The density, mean nearest-neighbour distance and density of states near the Fermi level shown here for 15 crystals of space group P4/mmm come from WC calculations run in SIESTA 5.4.2.

```
crystal     density (g/cm³)  mean nearest-neighbour distance (Å)  DOS within 0.2 eV of the Fermi level (states/eV per atom)
TaRu                  14.99                               2.7355                                                       1.00
HfCo2W                14.40                               2.6162                                                       0.98
ZnPd                  10.38                               2.6357                                                       0.21
TiTaPb2O6              9.63                               2.1394                                                       0.29
ZnNiCu2                9.13                               2.5015                                                       0.27
In4CuAu                8.90                               2.7625                                                       0.34
Cu2PbPN                8.04                               2.2333                                                       0.58
Ti2CuMo                7.15                               2.6745                                                       0.98
ReWO6                  7.13                               1.8831                                                       0.16
K2TaNbSe6              5.25                               2.7425                                                       0.44
NaInO                  5.06                               2.2884                                                       0.21
K2AlAuI6               4.72                               3.0182                                                       0.10
Cs2ScCuBr6             4.67                               2.8072                                                       0.12
Al2SbP                 4.26                               2.7121                                                       0.51
Na2TiMoO6              4.13                               2.0376                                                       0.08
```

Sorting by mean nearest-neighbour distance doesn't bring the density of states near the Fermi level into any clear order here. Although the mean nearest-neighbour distance of HfCo2W (2.6162 Å) is close to that of ZnPd (2.6357 Å), the density of states near the Fermi level is quite different: 0.98 states/eV per atom for HfCo2W and 0.21 states/eV per atom for ZnPd. The largest mean nearest-neighbour distance in the table belongs to K2AlAuI6, at 3.0182 Å, and the smallest mean nearest-neighbour distance belongs to ReWO6, at 1.8831 Å.